# A table of formation energy, volume per atom, maximum zone-centre phonon frequency without LO shift and Young's modulus for crystals that contain rhenium

Using MACE with MACE-MPA-0, the formation energy, volume per atom, maximum zone-centre phonon frequency without LO shift and Young's modulus of 8 crystals that contain rhenium were calculated, and they are listed in the following table.

```
crystal,formation energy (eV/atom),volume per atom (Å³),"max. phonon at Γ, no LO shift (cm⁻¹)",Young's modulus (GPa)
FeNi5PdRe (P4/mmm),0.03,12.192,234.5,236.41
CoReSi2 (P2_1),-0.40,12.413,419.6,307.68
Fe3Ni2Re3 (Amm2),0.04,12.599,231.4,238.96
LiRePb2O6 (Fm-3m),-1.60,12.890,794.5,68.75
CrRe2 (P-3m1),0.21,14.238,184.0,175.50
Ir5Re3 (Pmm2),-0.14,14.568,179.9,506.72
ScTaV2Re2 (Imm2),-0.20,16.258,265.2,165.00
TaReTe2S2 (Imm2),-0.57,23.268,369.3,64.81
```

- The maximum zone-centre phonon frequency without LO shift of LiRePb2O6, 794.5 cm⁻¹, is the highest value in the table, and that of Ir5Re3, 179.9 cm⁻¹, is the lowest.
- Crystals with a higher formation energy mostly have a lower maximum zone-centre phonon frequency without LO shift.
- The tendency does not hold for Fe3Ni2Re3 and Ir5Re3. Although the formation energy of Fe3Ni2Re3 is higher (0.04 eV/atom against −0.14 eV/atom), its maximum zone-centre phonon frequency without LO shift is higher (231.4 cm⁻¹ against 179.9 cm⁻¹).